### Crystals that contain lutetium compared by Fermi velocity, volume per atom and density

Collected here are 9 crystals that contain lutetium together with their Fermi velocity, volume per atom and density, as calculated in GPAW 26.7.0 with rSCAN. The mean atomic mass needs no calculation of the crystal, since it follows from the formula alone.

| crystal | structure | mean Fermi velocity (×10⁵ m/s) | volume per atom (Å³) | mean atomic mass (u) | density (g/cm³) |
|---|---|---|---|---|---|
| LuGa3 | Cu3Au type | 8.28 | 18.0 | 96.0 | 8.858 |
| LuRu | CsCl type | 5.61 | 18.2 | 138.0 | 12.581 |
| LuIn3 | Cu3Au type | 8.37 | 23.6 | 129.9 | 9.127 |
| LuS | rock salt | 9.60 | 19.3 | 103.5 | 8.927 |
| LuTl3 | Cu3Au type | 7.50 | 25.7 | 197.0 | 12.710 |
| LuAl3 | Cu3Au type | 8.06 | 18.1 | 64.0 | 5.880 |
| LuHf | WC type | 3.07 | 25.0 | 176.7 | 11.755 |
| LuCdSn | half-Heusler | 6.40 | 26.1 | 135.4 | 8.606 |
| LuHgSn | half-Heusler | 6.22 | 26.7 | 164.8 | 10.253 |

The Fermi velocity and the mean atomic mass largely run against each other: a higher Fermi velocity usually comes with a lower mean atomic mass. LuTl3 and LuRu provide a counterexample. The Fermi velocity of LuTl3 is higher (7.50 ×10⁵ m/s against 5.61 ×10⁵ m/s), but the mean atomic mass of LuTl3 is higher (197.0 u against 138.0 u). Going down the group in the series LuAl3 8.06 ×10⁵ m/s, LuGa3 8.28 ×10⁵ m/s, LuIn3 8.37 ×10⁵ m/s, LuTl3 7.50 ×10⁵ m/s, the Fermi velocity does not change in one direction.